# Results for crystals of space group P4/mmm: band gaps

The table below gives the band gaps of 10 crystals of space group P4/mmm, as calculated with TPSS in VASP. The calculations were done on structures that had previously been relaxed with r2SCAN. The mean atomic mass in the table was not calculated but follows from the formula of each crystal.

| crystal | mean atomic mass (u) | band gap (eV) |
|---|---|---|
| K2PdF4 | 37 | 1.495 |
| Ba3Sr5Ti8O24 | 40 | 1.892 |
| K2PdCl4 | 47 | 1.556 |
| HfVO4 | 49 | 0.000 |
| Sr2HfTiO6 | 50 | 1.920 |
| Sr2NbPbO6 | 57 | 0.000 |
| K2PdBr4 | 72 | 1.312 |
| Hf2CN | 96 | 0.000 |
| MgCd4Ag5 | 101 | 0.000 |
| TaRh6W | 123 | 0.000 |

A tendency can be seen for the mean atomic mass to be lower where the band gap is larger. This does not hold for Sr2HfTiO6 and K2PdF4. The band gap of Sr2HfTiO6 is larger (1.920 eV against 1.495 eV), but its mean atomic mass is higher, at 50 u against 37 u. A further exception is found for K2PdBr4 and HfVO4: K2PdBr4 has the larger band gap (1.312 eV against 0.000 eV), yet its mean atomic mass is higher than that of HfVO4 (72 u against 49 u).